Table of Fermi velocity and density of states near the Fermi level for crystals of space group P4/mmm

Here is a table of 11 crystals of space group P4/mmm with their Fermi velocity and density of states near the Fermi level, all calculated with WC in FLEUR MaX-R8.1. All structures used here come from an earlier relaxation with PBEsol.

```
crystal  mean Fermi velocity (×10⁵ m/s)  DOS within 0.2 eV of the Fermi level (states/eV per atom)
NaPb                              10.65                                                      0.443
Al3Co                              4.92                                                      0.378
Zn2FeW                             4.64                                                      0.485
VIr                                4.52                                                      1.071
CoRu2W                             4.11                                                      0.825
TiIn                               3.72                                                      0.787
SrFeO2                             3.57                                                      0.482
CuIr                               3.53                                                      1.483
TiIrRu2                            3.45                                                      1.109
TiAgRu2                            3.10                                                      1.153
Mn2CoNi                            2.46                                                      0.902
```

The Fermi velocity and the density of states near the Fermi level broadly run in opposite directions here. A higher Fermi velocity usually means a lower density of states near the Fermi level, though not in every case. VIr and SrFeO2 are a case where the trend breaks. Although VIr has the higher Fermi velocity, at 4.52 ×10⁵ m/s versus 3.57 ×10⁵ m/s, its density of states near the Fermi level is higher, at 1.071 states/eV per atom versus 0.482 states/eV per atom. SrFeO2 and CuIr have nearly the same Fermi velocity (3.57 ×10⁵ m/s and 3.53 ×10⁵ m/s), but their densities of states near the Fermi level differ clearly, at 0.482 states/eV per atom and 1.483 states/eV per atom. The highest Fermi velocity in the table belongs to NaPb (10.65 ×10⁵ m/s), and the lowest to Mn2CoNi (2.46 ×10⁵ m/s).